We calculated the lattice parameter a and density for 7 crystals of space group P-4m2 that contain arsenic with revPBE+D3(BJ) in CP2K. The results are given in the table. We obtained the mean atomic mass from the formula of each crystal, not from the calculations.

| crystal | a (Å) | density (g/cm³) | mean atomic mass (u) |
|---|---|---|---|
| In2SbAs | 4.4648 | 5.6 | 107 |
| Ga2SbAs | 4.1572 | 5.5 | 84 |
| In2AsP | 4.2324 | 5.2 | 84 |
| GaInAs2 | 4.1405 | 5.5 | 84 |
| In2AsN | 3.9298 | 6.2 | 80 |
| Ga2AsP | 3.9105 | 4.8 | 61 |
| Ga2AsN | 3.6023 | 5.7 | 57 |

- The lattice parameter a was largest for In2SbAs and smallest for Ga2AsN, with values of 4.4648 Å and 3.6023 Å.
- When the crystals were compared by mean atomic mass and by lattice parameter a, a higher mean atomic mass was mostly matched by a larger lattice parameter a.
- Taking only the 4 crystals that contain indium, we obtained a mean lattice parameter a of 4.1919 Å, compared with 3.8900 Å for all others.